Films with (111) faces: calculated mean nearest-neighbour distance, work function and surface energy

In what follows, 10 films with (111) faces are compared by their mean nearest-neighbour distance, work function and surface energy, all calculated with PBEsol in Quantum ESPRESSO.

| crystal | crystal structure | film | mean nearest-neighbour distance (Å) | work function (eV) | surface energy (J/m²) |
|---|---|---|---|---|---|
| ScIr3(111) | Cu3Au type | 6.7 Å | 2.69 | 4.7 | 2.36 |
| TiCo3(111) | Cu3Au type | 6.1 Å | 2.48 | 4.9 | 2.64 |
| TiPt3(111) | Cu3Au type | 6.8 Å | 2.69 | 5.3 | 2.13 |
| YSn3(111) | Cu3Au type | 8.0 Å | 3.19 | 3.9 | 0.51 |
| Cu3Pt(111) | Cu3Au type | 8.5 Å | 2.56 | 5.1 | 1.74 |
| Fe(111) | bcc | 11.3 Å | 2.36 | 4.0 | 3.20 |
| AgAu3(111) | Cu3Au type | 9.4 Å | 2.86 | 5.1 | 1.03 |
| K(111) | bcc | 10.5 Å | 4.41 | 2.3 | 0.15 |
| Rh(111) | fcc | 6.6 Å | 2.63 | 5.2 | 2.43 |
| ScIn3(111) | Cu3Au type | 5.1 Å | 3.00 | 3.8 | 0.84 |

At the top of the range in surface energy stands Fe(111) with 3.20 J/m², while K(111), with 0.15 J/m², sits at the bottom. A larger mean nearest-neighbour distance is, for the most part, accompanied by a lower surface energy. One exception is ScIr3(111): its mean nearest-neighbour distance is larger than that of Cu3Pt(111) (2.69 Å against 2.56 Å), yet its surface energy, 2.36 J/m², is higher than that of Cu3Pt(111), 1.74 J/m².